We list below the defect formation energy and maximum shift of a host atom of 9 antimony interstitials. None of these numbers is measured: all come from PET-MAD-S 1.6 calculations run in UPET.

<table>
<tr><th>crystal</th><th>crystal structure</th><th>defect</th><th>defect formation energy (eV)</th><th>max. shift of a host atom (Å)</th></tr>
<tr><td>PtSb</td><td>NiAs type</td><td>Sb interstitial, cell of 33 atoms</td><td>3.3</td><td>2.3</td></tr>
<tr><td>AlGa2InSb4</td><td>R3m</td><td>Sb interstitial, cell of 33 atoms</td><td>3.0</td><td>2.1</td></tr>
<tr><td>GaInSbAs</td><td>R3m</td><td>Sb interstitial, cell of 29 atoms</td><td>2.3</td><td>2.0</td></tr>
<tr><td>Ga2InSb2As</td><td>P3m1</td><td>Sb interstitial, cell of 25 atoms</td><td>3.4</td><td>1.9</td></tr>
<tr><td>InB4Sb4P</td><td>I-4</td><td>Sb interstitial, cell of 31 atoms</td><td>5.3</td><td>1.7</td></tr>
<tr><td>GaInSb2</td><td>R3m</td><td>Sb interstitial, cell of 29 atoms</td><td>2.4</td><td>1.5</td></tr>
<tr><td>LiSb</td><td>P4/mmm</td><td>Sb interstitial, cell of 33 atoms</td><td>2.6</td><td>1.0</td></tr>
<tr><td>AlGa2BSb4</td><td>R3m</td><td>Sb interstitial, cell of 33 atoms</td><td>3.1</td><td>0.8</td></tr>
<tr><td>YSb</td><td>rock salt</td><td>Sb interstitial, cell of 33 atoms</td><td>7.3</td><td>0.3</td></tr>
</table>

For these crystals, the maximum shift of a host atom does not rise or fall in any regular way with the defect formation energy. The maximum shift of a host atom ranges from 0.3 Å for the Sb interstitial in YSb up to 2.3 Å for the Sb interstitial in PtSb. If we take the 5 crystals that contain indium, their maximum shift of a host atom averages 1.8 Å. For the rest of the table the average is 1.1 Å.